Results on mean nearest-neighbour distance and surface energy for films that contain niobium

The table below lists mean nearest-neighbour distance and surface energy for 20 films that contain niobium, all calculated at the PBEsol level with GPAW.

| crystal | crystal structure | film | mean nearest-neighbour distance (Å) | surface energy (J/m²) |
|---|---|---|---|---|
| NbAlRu2(110) | Heusler | 4.3 Å | 2.5136 | 2.7 |
| TaNbN2(100) | Imm2 | 8.8 Å | 2.1398 | 3.4 |
| NbGe2(001) | I4/mmm | 17.0 Å | 2.6875 | 1.4 |
| Nb2GeS(010) | Imm2 | 3.5 Å | 2.4186 | 2.1 |
| Hf2NbN3(001) | Immm | 4.7 Å | 2.1685 | 3.0 |
| TaNb3Mo2(11-20) | P-3m1 | 9.1 Å | 2.7001 | 2.7 |
| Nb4GaSe8(001) | F-43m | 10.4 Å | 2.4799 | 0.4 |
| NbWSi2Ge2(100) | C2/m | 16.3 Å | 2.6142 | 2.0 |
| NbC(110) | zinc blende | 6.8 Å | 2.0185 | 2.2 |
| TaNbAl6(010) | C2/m | 3.8 Å | 2.6513 | 2.2 |
| TiNbC2(110) | P4/mmm | 4.4 Å | 2.1253 | 2.0 |
| NbAlN2(11-20) | R-3m | 8.7 Å | 2.0028 | 2.9 |
| NbCrN(100) | P4/nmm | 6.0 Å | 1.9900 | 3.4 |
| Ti2NbN3(001) | I4/mmm | 6.4 Å | 2.0758 | 1.6 |
| Nb2O5(110) | C2/m | 7.3 Å | 1.8177 | 0.6 |
| TaNb2C3(001) | I4/mmm | 20.0 Å | 2.1800 | 1.7 |
| NbSi2(0001) | P6_422 | 6.6 Å | 2.5817 | 2.5 |
| NbWGe4(110) | C2/m | 6.2 Å | 2.6346 | 1.9 |
| NbCuO3(11-20) | R-3c | 10.3 Å | 1.8780 | 0.7 |
| YNbO4(100) | P2_1 | 15.3 Å | 1.9877 | 1.0 |

For the rest of the table the mean surface energy is 2.2 J/m², whereas the 3 crystals that contain oxygen average 0.8 J/m². In this table, surface energy and mean nearest-neighbour distance show no clear relation to each other.